Calculation results for crystals of space group I4/mmm, volume per atom and formation energy

The unnamed code was used with r2SCAN to calculate the volume per atom and formation energy of 9 crystals of space group I4/mmm. The table gives the results.

| crystal | volume per atom (Å³) | formation energy (eV/atom) |
|---|---|---|
| HfTiV2Zn12 | 14.40 | −0.1381 |
| CaC2 | 15.93 | −0.2148 |
| TlPd3 | 16.53 | −0.2552 |
| GaNi7P2 | 11.40 | −0.4629 |
| Sc2GaC2 | 13.74 | −0.5449 |
| Sc2AlC2 | 13.76 | −0.5876 |
| Sc2BC2 | 11.84 | −0.7653 |
| ThNi2Si2 | 15.77 | −0.8587 |
| Cs3KI2Cl2 | 49.51 | −1.9929 |

HfTiV2Zn12 has the highest formation energy in the table, at −0.1381 eV/atom. Cs3KI2Cl2 has the lowest, at −1.9929 eV/atom. No clear trend links the formation energy to the volume per atom in these crystals. Going down a group changes one element in Sc2BC2 −0.7653 eV/atom, Sc2AlC2 −0.5876 eV/atom, Sc2GaC2 −0.5449 eV/atom. The formation energy increases at each step.